I ran PBE+D3 calculations in SIESTA 5.4.2 for 15 crystals of three elements. The table gives the resulting elastic constant C12, density, volume per atom and band gap for each of them.

```
crystal          structure  C12 (GPa)  density (g/cm³)  volume per atom (Å³)  band gap (eV)
ZnSnAs2              I-42d      46.98            5.391                 25.72          0.000
Al2PN                  R3m      76.46            2.701                 15.21          0.000
GaInSe2                R3m      23.54            5.126                 27.73          0.243
LiBiO3                R-3c      71.29            6.966                 12.58          0.325
Cd2SeS                 R3m      47.03            5.162                 27.01          0.819
Li4AsH              I4_1/a      26.03            1.988                 14.43          0.847
CaMgGe        half-Heusler      13.80            2.972                 25.51          0.881
LiAuO               I4/mmm      89.33            9.131                 13.33          0.948
Ga2CdTe4               I-4      17.38            5.561                 32.52          1.101
MgZnSe2                R3m      43.51            4.141                 24.83          1.799
MgHgI4               P-4m2       3.07            4.889                 41.47          1.959
Ga2CdS4                I-4      30.65            3.970                 22.71          2.262
Ba3Se2S              P-6m2      32.06            4.801                 34.70          2.325
Na6CdI8              Fm-3m       6.48            4.093                 34.23          2.528
RbMgF3    cubic perovskite      40.90            3.929                 14.10          6.855
```

In most cases, the crystals whose elastic constant C12 is higher are those whose volume per atom is smaller. Compare Cd2SeS with Li4AsH: with elastic constant C12 values of 47.03 GPa and 26.03 GPa, the elastic constant C12 of Cd2SeS is higher. Its volume per atom, however, is larger, at 27.01 Å³ against 14.43 Å³.